## Films that contain arsenic: ionisation energy, band gap and electron affinity

For 10 films that contain arsenic, ionisation energy, band gap and electron affinity were computed at the LAK level with VASP 6.6.1, as listed below. The crystal structures had been relaxed with r2SCAN before these calculations.

```
crystal          crystal structure    film  ionisation energy (eV)  band gap (eV)  electron affinity (eV)
BAs(110)               zinc blende   6.8 Å                   5.567            0.9                   4.652
In3SbAsP(100)                 Imm2   6.5 Å                   4.877            0.5                   4.375
BeSiAs2(110)                 I-42d   3.8 Å                   5.877            1.6                   4.245
InAs(110)              zinc blende  12.9 Å                   5.177            1.1                   4.071
Al5As3P2(11-20)                R3m   7.9 Å                   5.862            1.8                   4.017
Al3AsPN(11-20)                P3m1   7.3 Å                   5.545            1.9                   3.639
MgBe2As2(11-20)              P-3m1  15.1 Å                   4.568            1.1                   3.513
Al5SbAs2P2(010)               Imm2   4.0 Å                   5.101            1.7                   3.371
AlAs(10-10)               wurtzite   3.5 Å                   5.869            3.0                   2.898
RbAsF6(11-20)                  R-3   3.8 Å                   9.759            7.0                   2.807
```

A larger band gap tends to go with a smaller electron affinity in this set. Compare Al5As3P2(11-20) with MgBe2As2(11-20): band gap 1.8 eV and 1.1 eV, electron affinity 4.017 eV and 3.513 eV. Here the larger band gap comes with the larger electron affinity.

Al3AsPN(11-20) is another exception. Its band gap is larger than that of Al5SbAs2P2(010) (1.9 eV against 1.7 eV), yet its electron affinity is larger than that of Al5SbAs2P2(010) (3.639 eV against 3.371 eV). The band gap ranges from 0.5 eV for In3SbAsP(100) to 7.0 eV for RbAsF6(11-20).